Below are maximum atomic spin moment, density of states near the Fermi level and degree of spin polarisation near the Fermi level of 10 crystals that contain molybdenum. All values come from LAK calculations in VASP 6.6.1. The calculations use structures relaxed with PBEsol.

```
crystal            max. spin moment of an atom (μB)  DOS within 0.2 eV of the Fermi level (states/eV per atom)  degree of spin polarisation (%)
AlCo2Mo (Heusler)                               1.4                                                      0.536                             97.4
ZrCoMoSi2 (I-4m2)                               1.7                                                      0.627                             10.6
TiPt4Mo (F-43m)                                 1.8                                                      0.540                             13.2
HfMoO4 (Cmmm)                                   1.8                                                      0.211                            100.0
MoO2 (rutile)                                   1.9                                                      0.184                            100.0
CoRu2Mo (P-6m2)                                 2.0                                                      0.873                             24.9
Ga2Fe3Mo3 (R-3m)                                2.7                                                      0.715                             12.3
CrMoN2 (R-3m)                                   2.8                                                      0.411                             26.4
Fe3Mo3Sn2 (R-3m)                                2.8                                                      0.685                             24.3
MnMoB2O6 (R-3)                                  4.5                                                      0.241                            100.0
```

The maximum atomic spin moment is largest for MnMoB2O6, at 4.5 μB, and smallest for AlCo2Mo, at 1.4 μB. The maximum atomic spin moment varies without clear regard to the degree of spin polarisation near the Fermi level. Averaged over the 3 crystals that contain cobalt, the maximum atomic spin moment is 1.7 μB. For the rest it is 2.6 μB.